Calculated lattice parameter a, maximum zone-centre phonon frequency without LO shift, elastic constant C44 and transverse speed of sound of crystals with the half-Heusler structure

Calculations with PBE in VASP give the lattice parameter a, maximum zone-centre phonon frequency without LO shift, elastic constant C44 and transverse speed of sound of the 14 crystals with the half-Heusler structure listed here.

```json
[
  {"crystal": "LiZnP", "a (Å)": 5.7493, "max. phonon at Γ, no LO shift (cm⁻¹)": 356.7, "C44 (GPa)": 55, "transverse speed of sound (km/s)": 3.76},
  {"crystal": "VNiSi", "a (Å)": 5.4814, "max. phonon at Γ, no LO shift (cm⁻¹)": 321.8, "C44 (GPa)": 86, "transverse speed of sound (km/s)": 3.61},
  {"crystal": "NbNiSi", "a (Å)": 5.6684, "max. phonon at Γ, no LO shift (cm⁻¹)": 293.9, "C44 (GPa)": 75, "transverse speed of sound (km/s)": 3.27},
  {"crystal": "TiCoSb", "a (Å)": 5.8897, "max. phonon at Γ, no LO shift (cm⁻¹)": 251.2, "C44 (GPa)": 68, "transverse speed of sound (km/s)": 3.18},
  {"crystal": "HfNiSi", "a (Å)": 5.7831, "max. phonon at Γ, no LO shift (cm⁻¹)": 297.5, "C44 (GPa)": 89, "transverse speed of sound (km/s)": 3.10},
  {"crystal": "NbFeSb", "a (Å)": 5.9537, "max. phonon at Γ, no LO shift (cm⁻¹)": 259.4, "C44 (GPa)": 66, "transverse speed of sound (km/s)": 3.08},
  {"crystal": "CoPdSi", "a (Å)": 5.5038, "max. phonon at Γ, no LO shift (cm⁻¹)": 360.1, "C44 (GPa)": 44, "transverse speed of sound (km/s)": 2.77},
  {"crystal": "NiMoSi", "a (Å)": 5.6039, "max. phonon at Γ, no LO shift (cm⁻¹)": 283.6, "C44 (GPa)": 46, "transverse speed of sound (km/s)": 2.48},
  {"crystal": "YPtSb", "a (Å)": 6.6161, "max. phonon at Γ, no LO shift (cm⁻¹)": 175.0, "C44 (GPa)": 48, "transverse speed of sound (km/s)": 2.26},
  {"crystal": "LiMgSb", "a (Å)": 6.3798, "max. phonon at Γ, no LO shift (cm⁻¹)": 384.0, "C44 (GPa)": 28, "transverse speed of sound (km/s)": 2.11},
  {"crystal": "MnPtSi", "a (Å)": 5.8078, "max. phonon at Γ, no LO shift (cm⁻¹)": 259.8, "C44 (GPa)": 39, "transverse speed of sound (km/s)": 1.75},
  {"crystal": "AlGaAu", "a (Å)": 6.1057, "max. phonon at Γ, no LO shift (cm⁻¹)": 212.5, "C44 (GPa)": 35, "transverse speed of sound (km/s)": 1.71},
  {"crystal": "MnPtSb", "a (Å)": 6.2287, "max. phonon at Γ, no LO shift (cm⁻¹)": 167.9, "C44 (GPa)": 37, "transverse speed of sound (km/s)": 1.69},
  {"crystal": "DyPtBi", "a (Å)": 6.7792, "max. phonon at Γ, no LO shift (cm⁻¹)": 121.3, "C44 (GPa)": 30, "transverse speed of sound (km/s)": 1.58}
]
```

There is a tendency for a higher elastic constant C44 to go with a higher transverse speed of sound. HfNiSi and LiZnP go against this tendency. The elastic constant C44 of HfNiSi is higher (89 GPa against 55 GPa), while its transverse speed of sound is lower: 3.10 km/s against 3.76 km/s. The 4 crystals that contain platinum have a mean transverse speed of sound of 1.82 km/s, compared with 2.91 km/s for the others. The transverse speed of sound ranges from 1.58 km/s for DyPtBi to 3.76 km/s for LiZnP.